Listed here are 11 crystals that contain copper with their density, volume per atom and formation energy, as calculated with PET-OMat-S in UPET. Mean atomic masses are taken from the formula of each crystal. They are not calculated results.

```
crystal     structure  density (g/cm³)  volume per atom (Å³)  mean atomic mass (u)  formation energy (eV/atom)
Zn4Cu2AuPt       Pmmm             11.4                  14.3                 97.58                      -0.235
Li2CuSb         F-43m              5.2                  15.9                 49.80                      -0.419
Ga2CuPt        P4/mmm             11.2                  14.8                 99.52                      -0.286
ZrTiCu2          P4mm              6.9                  16.0                 66.55                      -0.086
Ni2Cu3           R-3m              9.1                  11.3                 61.60                       0.004
NiCu2Sn          Amm2              9.1                  13.8                 76.12                      -0.061
CuAuSn         I4/mmm             11.2                  18.7                126.41                      -0.114
Al2CoCu        I4/mmm              5.9                  12.4                 44.11                      -0.388
Ni2Cu3           C2/m              9.1                  11.3                 61.60                       0.016
Cu3Sn            Pmmn              8.9                  14.5                 77.34                      -0.003
Al4CuIr        P4/mmm              5.9                  17.0                 60.62                      -0.355
```

I see a general tendency for the mean atomic mass to be higher in crystals whose density is higher. Ni2Cu3 (R-3m) has a higher density than Cu3Sn (9.1 g/cm³ against 8.9 g/cm³), yet its mean atomic mass is lower: 61.60 u against 77.34 u. I find the highest density for Zn4Cu2AuPt and the lowest for Li2CuSb, at 11.4 g/cm³ and 5.2 g/cm³ respectively.